## Crystals that contain oxygen: net spin moment per atom, density and volume per atom

Collected below are 13 crystals that contain oxygen and their net spin moment per atom, density and volume per atom, each value the result of a PBEsol calculation in VASP.

| crystal | net moment per atom (μB) | density (g/cm³) | volume per atom (Å³) |
|---|---|---|---|
| ZrMnO3 (R-3) | 0.0 | 5.39 | 12.0 |
| V2MoO6 (P4_2/mnm) | 0.0 | 5.43 | 10.0 |
| CeGaO3 (cubic perovskite) | 0.2 | 7.53 | 11.4 |
| Sr2HfCrO6 (P4/mmm) | 0.2 | 6.70 | 12.4 |
| Mg3FeSi2O8 (Pmc2_1) | 0.3 | 3.54 | 10.5 |
| Na2RuO3 (C2/m) | 0.3 | 4.85 | 11.1 |
| Li2MnAlO4 (Pmn2_1) | 0.5 | 3.25 | 10.2 |
| MnCoAg2O4 (I-4m2) | 0.7 | 7.42 | 11.0 |
| CrPtO2 (R-3m) | 0.7 | 10.54 | 11.0 |
| Na2MnO2 (P-3m1) | 0.8 | 3.10 | 14.2 |
| EuVO4 (I4_1/amd) | 1.0 | 5.35 | 13.8 |
| SmAgO2 (P6_3/mmc) | 1.2 | 7.05 | 17.1 |
| MgFe3O4 (Pm-3m) | 1.5 | 5.56 | 9.6 |

CrPtO2 tops the list for density with 10.54 g/cm³, while Na2MnO2 comes last with 3.10 g/cm³. Set side by side, the densities and net spin moments per atom in the table do not follow each other in any obvious way. Although V2MoO6 and EuVO4 share nearly the same density (5.43 g/cm³ and 5.35 g/cm³), they differ clearly in net spin moment per atom, with 0.0 μB and 1.0 μB.